Each row is one of 7 point defects in crystals that contain lithium. The columns hold the gap between filled and empty levels and maximum atomic spin moment. We calculated them in CP2K 2026.2 with PBEsol. The structures used here come from an earlier relaxation with r2SCAN.

| crystal | crystal structure | defect | gap between filled and empty levels (eV) | max. spin moment of an atom (μB) |
|---|---|---|---|---|
| RbLiSe | P4/nmm | Pt-doped, cell of 24 atoms | 0.00 | 0.498 |
| KLiNb2O6 | C2 | Zr-doped, cell of 30 atoms | 0.93 | 0.505 |
| LiBO2 | P2_1/c | Cl-doped, cell of 32 atoms | 1.15 | 0.591 |
| LiNbO3 | R3c | 12.5% K | 0.00 | 0.863 |
| LiF | wurtzite | S-doped, cell of 36 atoms | 0.00 | 0.916 |
| LiH2N | I-4 | 25% C | 1.19 | 0.981 |
| LiSi2N3 | Cmc2_1 | Si vacancy, cell of 35 atoms | 0.20 | 1.491 |

Pt-doped RbLiSe and Zr-doped KLiNb2O6 have nearly the same maximum atomic spin moment, 0.498 μB and 0.505 μB. Their gap between filled and empty levels differs clearly: 0.00 eV against 0.93 eV. Sort the crystals by the maximum atomic spin moment, and the gap between filled and empty levels shows no clear pattern.